Calculations with PBE+D3(BJ) in VASP 6.6.1 gave outward shift of the neighbours and gap between filled and empty levels for 6 point defects in crystals that contain selenium, as tabulated below.

```
crystal      crystal structure                                              defect  mean outward shift of neighbours (Å)  gap between filled and empty levels (eV)
HfPtSe2S2                   Pm                  S-on-Pt antisite, cell of 24 atoms                                 0.011                                      0.54
Sn3Se5S                   P3m1          Se vacancy (site 5 of 5), cell of 35 atoms                                 0.017                                      0.16
W4SeS7                      Cm           W vacancy (site 4 of 4), cell of 23 atoms                                −0.004                                      0.05
SnSeS                     P3m1  Se-on-Sn antisite (next to 6 Se), cell of 36 atoms                                −0.034                                      0.64
Bi2Sb2Te5Se                R3m  Bi-on-Sb antisite (next to 6 Te), cell of 30 atoms                                 0.054                                      0.12
Bi4Se3                    R-3m         Bi vacancy (next to 6 Se), cell of 27 atoms                                 0.059                                      0.00
```

The table shows a tendency for gap between filled and empty levels to be smaller where outward shift of the neighbours is larger. The Se vacancy in Sn3Se5S and the W vacancy in W4SeS7 do not fit this pattern. Outward shift of the neighbours is larger for the Se vacancy in Sn3Se5S (0.017 Å against −0.004 Å), while its gap between filled and empty levels is larger (0.16 eV against 0.05 eV). Outward shift of the neighbours is largest for the Bi vacancy in Bi4Se3 (0.059 Å) and smallest for the Se-on-Sn antisite in SnSeS (−0.034 Å).